Crystals that contain cobalt: maximum atomic spin moments

We compute the maximum atomic spin moments of 9 crystals that contain cobalt with LDA, using SIESTA, and collect the results in the table. Before these calculations, we relax the crystal structures with PBEsol. The formula alone fixes the mean atomic mass, so the calculations do not affect it.

| crystal | max. spin moment of an atom (μB) | mean atomic mass (u) |
|---|---|---|
| Co5C8 (F-43m) | 0.00 | 30.06 |
| VCo3N (Pm-3m) | 1.20 | 48.35 |
| NbAl2Co8W (P3m1) | 0.28 | 66.85 |
| FeCo3Ni3Pd2 (P31m) | 2.68 | 69.06 |
| Co6PdRu (Pmm2) | 1.59 | 70.14 |
| TaAl2Co (Fmmm) | 0.72 | 73.46 |
| Al2CoPt (P3m1) | 1.72 | 76.99 |
| Co6Ir (P-3m1) | 1.55 | 77.97 |
| Mn2Fe2CoNiPt2 (Pm) | 2.71 | 91.17 |

Crystals with a higher mean atomic mass mostly have a larger maximum atomic spin moment as well. One exception involves Co6Ir and FeCo3Ni3Pd2. The mean atomic mass of Co6Ir is higher (77.97 u against 69.06 u), but its maximum atomic spin moment is smaller (1.55 μB against 2.68 μB). Despite a similar mean atomic mass, 69.06 u for FeCo3Ni3Pd2 and 70.14 u for Co6PdRu, the two differ clearly in the maximum atomic spin moment: 2.68 μB against 1.59 μB. Such calculations cannot settle whether each crystal here can be made, and a few of them exist only on paper.